### Calculated formation energy, transverse speed of sound and estimated Vickers hardness of crystals of space group Cm

Calculations with PET-OMat-S, performed in UPET, provide the formation energy, transverse speed of sound and estimated Vickers hardness of the 8 crystals of space group Cm shown below.

```
crystal      formation energy (eV/atom)  transverse speed of sound (km/s)  estimated Vickers hardness (GPa)
Si7Ge8C                            0.13                             3.606                              7.90
In4BSb5                            0.09                             1.997                              3.36
Al2GaAs2P                         -0.47                             3.348                              6.30
Si6Ge3C                            0.19                             4.217                              9.28
Si8Ge3C5                           0.21                             4.763                             12.87
AlGa3SbAs2P                       -0.30                             2.860                              5.64
Ga3InAsN3                         -0.08                             2.923                              7.63
GaIn3Sb4                          -0.11                             1.834                              2.72
```

Across the table, the estimated Vickers hardness is usually higher where the formation energy is higher. Against this tendency, the estimated Vickers hardness of In4BSb5 is lower than that of Al2GaAs2P, 3.36 GPa as opposed to 6.30 GPa, even though In4BSb5 has the higher formation energy of the two (0.09 eV/atom as opposed to -0.47 eV/atom). Averaged over the 4 crystals that contain gallium, the formation energy is -0.24 eV/atom. The remaining crystals give a mean of 0.15 eV/atom. At 0.21 eV/atom, Si8Ge3C5 has the highest formation energy in the table, and Al2GaAs2P, at -0.47 eV/atom, has the lowest.